A look at the longitudinal speed of sound, bulk modulus and formation energy of crystals of space group Pmm2 that contain molybdenum

I ran PET-OMat-S calculations in UPET 0.3.1 for 8 crystals of space group Pmm2 that contain molybdenum, and the table collects the resulting longitudinal speed of sound, bulk modulus and formation energy.

<table>
<tr><th>crystal</th><th>longitudinal speed of sound (km/s)</th><th>bulk modulus (GPa)</th><th>formation energy (eV/atom)</th></tr>
<tr><td>Ru5Mo3</td><td>6.055</td><td>265.9</td><td>0.0123</td></tr>
<tr><td>CrRu6Mo</td><td>6.338</td><td>272.9</td><td>-0.0041</td></tr>
<tr><td>IrMoSiGe</td><td>5.060</td><td>209.2</td><td>-0.1805</td></tr>
<tr><td>PtIrWMo</td><td>5.202</td><td>286.8</td><td>-0.3140</td></tr>
<tr><td>NbMoN2</td><td>8.295</td><td>340.7</td><td>-0.7850</td></tr>
<tr><td>TaMoN2</td><td>7.102</td><td>353.8</td><td>-0.8251</td></tr>
<tr><td>VMoN2</td><td>8.955</td><td>355.9</td><td>-0.8501</td></tr>
<tr><td>Nb7MoN8</td><td>8.256</td><td>326.4</td><td>-0.9631</td></tr>
</table>

- I see a general tendency for the formation energy to be lower when the bulk modulus is higher. It is a tendency, not a law.
- TaMoN2 and Nb7MoN8 break the pattern. With 353.8 GPa, TaMoN2 has the higher bulk modulus (against 326.4 GPa for Nb7MoN8), while its formation energy of -0.8251 eV/atom is higher than the -0.9631 eV/atom of Nb7MoN8.
- In the series VMoN2 -0.8501 eV/atom, NbMoN2 -0.7850 eV/atom, TaMoN2 -0.8251 eV/atom, one element goes down its group each time, but the formation energy neither rises nor falls throughout.